Calculated formation energy, Poisson's ratio, density and maximum zone-centre phonon frequency without LO shift of crystals of space group I-4m2 that contain tin

MACE calculations with MACE-MPA-0 supplied the formation energy, Poisson's ratio, density and maximum zone-centre phonon frequency without LO shift of the 12 crystals of space group I-4m2 that contain tin tabulated below.

| crystal | formation energy (eV/atom) | Poisson's ratio | density (g/cm³) | max. phonon at Γ, no LO shift (cm⁻¹) |
|---|---|---|---|---|
| HfSi2SnO8 | -2.790 | 0.3070 | 6.061 | 963 |
| HfSiGeSnO8 | -2.503 | 0.3304 | 6.372 | 939 |
| Hf2SiSnO8 | -2.911 | 0.3783 | 7.121 | 918 |
| HfGe2SnO8 | -2.205 | 0.3272 | 6.653 | 864 |
| Si4SnC5 | -0.036 | 0.2400 | 4.182 | 815 |
| SnSbO4 | -1.553 | 0.3921 | 5.645 | 538 |
| Si3GeSn2 | 0.126 | 0.3195 | 4.285 | 313 |
| Si2Ge3Sn | 0.070 | 0.3076 | 4.553 | 304 |
| Si3Ge5Sn2 | 0.074 | 0.3135 | 4.677 | 300 |
| SmFeNiSn2 | -0.288 | 0.4231 | 8.111 | 197 |
| Ge5Sn2Pb3 | 0.166 | 0.3287 | 6.618 | 178 |
| CuAg2Sn | 0.054 | 0.4132 | 9.270 | 144 |

The maximum zone-centre phonon frequency without LO shift and the formation energy mostly move in opposite directions in this table. Against the trend, Si3GeSn2 combines a higher maximum zone-centre phonon frequency without LO shift than SmFeNiSn2 (313 cm⁻¹ versus 197 cm⁻¹) with a higher formation energy (0.126 eV/atom versus -0.288 eV/atom).